The table lists the density and mean nearest-neighbour distance of 9 crystals of space group Imm2, calculated with PBEsol in VASP. The mean atomic mass in the table is not a result of the calculations but follows directly from the chemical formula.

\begin{tabular}{lrrr}
\hline
crystal & density (g/cm³) & mean nearest-neighbour distance (Å) & mean atomic mass (u) \\
\hline
Cd2Hg3Te3Se2 & 7.080 & 2.7260 & 137 \\
GeSb2Te2Se2 & 6.026 & 2.7081 & 104 \\
Hg5SeS4 & 7.676 & 2.5558 & 121 \\
Cd5Te4S & 5.715 & 2.6975 & 110 \\
Al6InAs2P5 & 3.165 & 2.4008 & 42 \\
SrAl2Ga2 & 4.441 & 2.7262 & 56 \\
Al3Ga2Sb5 & 4.742 & 2.6557 & 83 \\
Ga2In3As2P3 & 4.981 & 2.4752 & 73 \\
Cd4HgTe3Se2 & 6.219 & 2.7311 & 119 \\
\hline
\end{tabular}

As a rule, the crystals with the higher density are also those whose mean atomic mass is higher. GeSb2Te2Se2 and Cd5Te4S go against this tendency. The density of GeSb2Te2Se2 is higher (6.026 g/cm³ against 5.715 g/cm³), while its mean atomic mass is lower: 104 u against 110 u. Although its atoms are heavier, Cd5Te4S is the less dense of the two because they take up more room, with a volume per atom of 32.1 Å³ against 28.7 Å³ for GeSb2Te2Se2. Density is the mean atomic mass divided by the volume per atom, so the extra volume accounts for the result. Among these crystals, the density is highest for Hg5SeS4 and lowest for Al6InAs2P5, at 7.676 g/cm³ and 3.165 g/cm³ respectively. The 3 crystals that contain aluminium have a mean density of 4.116 g/cm³, compared with 6.283 g/cm³ for the others.